Table of net spin moment per atom and mean nearest-neighbour distance for films with (100) faces

The following table contains the net spin moment per atom and mean nearest-neighbour distance of 9 films with (100) faces. These values were obtained by calculation with PBEsol, run in VASP.

| crystal | crystal structure | film | net moment per atom (μB) | mean nearest-neighbour distance (Å) |
|---|---|---|---|---|
| Ni3Pd(100) | Pmmn | 8.3 Å | 0.59 | 2.4779 |
| Fe3Ni2(100) | C2/m | 17.0 Å | 1.79 | 2.3705 |
| FeCoB2(100) | Pmn2_1 | 9.0 Å | 0.27 | 1.9260 |
| TiVSi2(100) | – | 7 Å, V at the surface | 0.04 | 2.5330 |
| MgCuO2(100) | Pmn2_1 | 8.3 Å | 0.05 | 1.8936 |
| NiCu2(100) | Immm | 3.7 Å | 0.15 | 2.3866 |
| VAl3(100) | I4/mmm | 7.5 Å | 0.12 | 2.6381 |
| MnFeGe4(100) | I422 | 11.7 Å | 0.49 | 2.4159 |
| Fe3NiP2(100) | Pmn2_1 | 3.5 Å | 1.05 | 2.2319 |

Of the crystals in the table, VAl3(100) had the largest mean nearest-neighbour distance, at 2.6381 Å, and MgCuO2(100) the smallest, at 1.8936 Å. Knowing the net spin moment per atom of a crystal in this table gave little indication of its mean nearest-neighbour distance.